## The formation energy, density and volume per atom of crystals of space group P-6m2

This table gives the formation energy, density and volume per atom for 12 crystals of space group P-6m2. The values come from calculations with SevenNet-l3i5, done in SevenNet 0.13.0. The mean atomic mass is not a result of the calculations. It follows from the formula.

\begin{tabular}{lrrrr}
\hline
crystal & formation energy (eV/atom) & density (g/cm³) & mean atomic mass (u) & volume per atom (Å³) \\
\hline
Al3Cu3Ru2 & -0.163 & 6.697 & 59.2 & 14.7 \\
Pd4GeSn & -0.472 & 10.412 & 102.8 & 16.4 \\
AgAu2Pd & -0.056 & 14.485 & 152.1 & 17.4 \\
Nb2AlN3 & -0.995 & 6.805 & 42.5 & 10.4 \\
TiMo2C3 & -0.241 & 7.313 & 46.0 & 10.4 \\
TaNbCo6 & -0.228 & 10.799 & 78.4 & 12.1 \\
Y6MgAg & -0.002 & 4.737 & 83.2 & 29.2 \\
Y2BeAs2Te & -0.863 & 4.411 & 77.4 & 29.1 \\
VMnFe4 & -0.049 & 7.885 & 54.9 & 11.6 \\
AlCo6Mo & -0.165 & 8.641 & 59.6 & 11.4 \\
AlNi4Si & -0.527 & 7.146 & 48.3 & 11.2 \\
Al3Cu3Ag2 & 0.038 & 6.385 & 60.9 & 15.8 \\
\hline
\end{tabular}

- TaNbCo6 and Y2BeAs2Te have nearly the same mean atomic mass, 78.4 u and 77.4 u. Their volume per atom differs clearly, 12.1 Å³ against 29.1 Å³.
- In most cases, a higher mean atomic mass goes with a larger volume per atom.
- Pd4GeSn and Y2BeAs2Te go against this tendency. The mean atomic mass of Pd4GeSn is higher, 102.8 u against 77.4 u. Yet its volume per atom is smaller, 16.4 Å³ against 29.1 Å³.
- Among the crystals, 3 contain silver. Their mean volume per atom is 20.8 Å³, against 14.1 Å³ for the rest.